### Data brief: band gap and volume per atom of crystals of space group P3

The table lists the band gap and volume per atom of 10 crystals of space group P3, calculated with PBEsol in VASP. The mean atomic mass column follows directly from each formula and was not calculated.

| crystal | band gap (eV) | mean atomic mass (u) | volume per atom (Å³) |
|---|---|---|---|
| KNaTeO3 | 3.4 | 40 | 17.31 |
| Na3S2O | 1.1 | 25 | 19.05 |
| Ta3Nb3CN2 | 0.0 | 96 | 13.29 |
| HfTi2GeO8 | 3.6 | 40 | 24.44 |
| Ti3GeO8 | 3.6 | 29 | 23.15 |
| Na6S5O | 0.9 | 26 | 21.42 |
| Zr2HfW3N6 | 0.0 | 83 | 11.41 |
| Na2PClO8 | 0.0 | 20 | 25.86 |
| Hf4Ta5NbSi6 | 0.0 | 118 | 16.63 |
| Ca3Ag3As2P | 0.0 | 69 | 20.15 |

The mean atomic mass and the volume per atom broadly run in opposite directions: crystals with a higher mean atomic mass generally have a smaller volume per atom. Compare HfTi2GeO8 with Na3S2O: the mean atomic mass is 40 u against 25 u, so higher for HfTi2GeO8, while the volume per atom of HfTi2GeO8 is larger, 24.44 Å³ against 19.05 Å³. Hf4Ta5NbSi6 and Zr2HfW3N6 also run against the tendency. The mean atomic mass of Hf4Ta5NbSi6 is higher (118 u versus 83 u), but its volume per atom is larger than that of Zr2HfW3N6 (16.63 Å³ versus 11.41 Å³). Of the entries, 6 contain oxygen. Their mean volume per atom is 21.87 Å³, compared with 15.37 Å³ for the others. The largest volume per atom belongs to Na2PClO8 and the smallest volume per atom to Zr2HfW3N6. Band gaps from PBEsol typically fall short of measured values.